A comparison of longitudinal speed of sound and lattice parameter a for crystals of space group P4/mmm that contain chlorine

Using PBEsol in the unnamed plane-wave code, the longitudinal speed of sound and lattice parameter a were calculated for 9 crystals of space group P4/mmm that contain chlorine, and these values make up the table below.

| crystal | longitudinal speed of sound (km/s) | a (Å) |
|---|---|---|
| MgZr2P3Cl | 6.402 | 3.684 |
| YBi2ClO4 | 4.114 | 3.844 |
| Li6BrClO2 | 6.338 | 3.888 |
| NaAgCl2 | 3.790 | 3.894 |
| BaSrPCl | 4.220 | 4.409 |
| BaSrAsCl | 3.867 | 4.462 |
| BaSrSbCl | 3.489 | 4.618 |
| BaSrBiCl | 3.069 | 4.667 |
| Cs2AuPCl6 | 3.383 | 4.955 |

The two ends of the range of longitudinal speed of sound are MgZr2P3Cl, with the highest longitudinal speed of sound of 6.402 km/s, and BaSrBiCl, with the lowest longitudinal speed of sound of 3.069 km/s. The longitudinal speed of sound and the lattice parameter a appear to be inversely linked, since a higher longitudinal speed of sound generally comes with a smaller lattice parameter a in this set.

An example that breaks the trend is Li6BrClO2, whose longitudinal speed of sound of 6.338 km/s is higher than the 4.114 km/s of YBi2ClO4, but whose lattice parameter a of 3.888 Å is larger than the 3.844 Å of YBi2ClO4. Moving down the group in BaSrPCl 4.220 km/s, BaSrAsCl 3.867 km/s, BaSrSbCl 3.489 km/s, BaSrBiCl 3.069 km/s, where only one element is varied, the longitudinal speed of sound becomes smaller with each step. Among the 4 crystals that contain strontium, the longitudinal speed of sound averages 3.661 km/s, whereas the other crystals average 4.805 km/s.